**Overview of the calculated density and mean nearest-neighbour distance of crystals that contain platinum**

Listed below are the density and mean nearest-neighbour distance of 9 crystals that contain platinum, as calculated with PBE using VASP. Unlike the other columns, the mean atomic mass is not obtained from the calculations but from the formula of each crystal.

```
crystal	structure	density (g/cm³)	mean nearest-neighbour distance (Å)	mean atomic mass (u)
LiPdPt6	P4/mmm	17.745	2.736	160.48
NiPtRu2	P2/m	13.887	2.666	113.98
Pt3WSi4	Pm	11.964	2.468	110.18
NiPtGe	I-4m2	11.667	2.480	108.80
Co2NiPtAs2	P-62m	10.846	2.380	86.91
Al3CuAg3Pt	P4mm	8.671	2.690	82.90
PtIrO4	Pmmm	11.220	1.991	75.22
PtIrO4	P-42_1m	11.217	1.992	75.22
CoPtF4	Cmmm	6.767	2.051	55.00
```

The largest mean nearest-neighbour distance in the table is found for LiPdPt6, at 2.736 Å, and the smallest for PtIrO4 (Pmmm), at 1.991 Å. In general, a larger mean nearest-neighbour distance is accompanied by a higher mean atomic mass. One deviation from the trend is found when Al3CuAg3Pt is compared with Pt3WSi4: with a larger mean nearest-neighbour distance (2.690 Å against 2.468 Å), Al3CuAg3Pt nevertheless has a mean atomic mass that is lower (82.90 u against 110.18 u).